# Survey of volume per atom and density of states near the Fermi level across crystals of space group R-3m

The table lists 15 crystals of space group R-3m with their volume per atom and density of states near the Fermi level. All values were calculated with PBE+D3(BJ) in VASP.

\begin{tabular}{lrr}
\hline
crystal & volume per atom (Å³) & DOS within 0.2 eV of the Fermi level (states/eV per atom) \\
\hline
Sc2As2Te3 & 25.256 & 1.1 \\
TaO2 & 12.433 & 0.7 \\
VS2 & 16.453 & 0.7 \\
Mo4Se3 & 16.786 & 0.6 \\
Mo3Se4 & 17.581 & 0.6 \\
Mo2N & 11.808 & 0.6 \\
SrGaAg2 & 23.645 & 0.5 \\
SrGaCu2 & 20.340 & 0.5 \\
S & 16.437 & 0.4 \\
InCu & 17.569 & 0.4 \\
MoS2 & 16.852 & 0.3 \\
Pt3Te4 & 22.993 & 0.3 \\
Ca2N & 22.998 & 0.3 \\
Ga2TeSe2 & 23.123 & 0.3 \\
Nb2CS2 & 15.244 & 0.3 \\
\hline
\end{tabular}

No clear connection between the volume per atom and the density of states near the Fermi level can be seen here. The mean volume per atom is 23.791 Å³ among the 3 crystals that contain tellurium. It is 17.346 Å³ among all other entries. At the top of the range lies Sc2As2Te3, with a volume per atom of 25.256 Å³. At the bottom lies Mo2N, with 11.808 Å³.